## Overview of the Fermi velocity and density of states near the Fermi level of crystals with the Heusler structure

For 9 crystals with the Heusler structure, I calculated the Fermi velocity and density of states near the Fermi level with LDA as implemented in SIESTA. The results are collected in the following table. The structures used here are those obtained from an earlier relaxation with PBEsol. I derived the mean atomic mass from the chemical formula, not from the calculations.

| crystal | mean atomic mass (u) | mean Fermi velocity (×10⁵ m/s) | DOS within 0.2 eV of the Fermi level (states/eV per atom) |
|---|---|---|---|
| Li2MgPb | 61.3 | 8.8 | 0.24 |
| Li2AgGe | 48.6 | 10.1 | 0.29 |
| Ag2PdSn | 110.2 | 9.5 | 0.34 |
| MnRh2Sn | 94.9 | 3.9 | 0.56 |
| Ni2PdSn | 85.6 | 5.6 | 0.60 |
| MnAlNi2 | 49.8 | 4.1 | 0.69 |
| ZrCo2Sn | 82.0 | 2.2 | 0.74 |
| Ti2AlRu | 55.9 | 2.3 | 0.94 |
| V2MnSi | 46.2 | 2.3 | 1.37 |

In general, the Fermi velocity is lower where the density of states near the Fermi level is higher, though not in every case. For V2MnSi and ZrCo2Sn, the trend is reversed: V2MnSi has the higher density of states near the Fermi level of the two (1.37 states/eV per atom and 0.74 states/eV per atom), but the Fermi velocity of V2MnSi (2.3 ×10⁵ m/s) is higher than that of ZrCo2Sn (2.2 ×10⁵ m/s). The mean Fermi velocity is 3.4 ×10⁵ m/s among the 3 crystals that contain manganese and 6.4 ×10⁵ m/s among the others.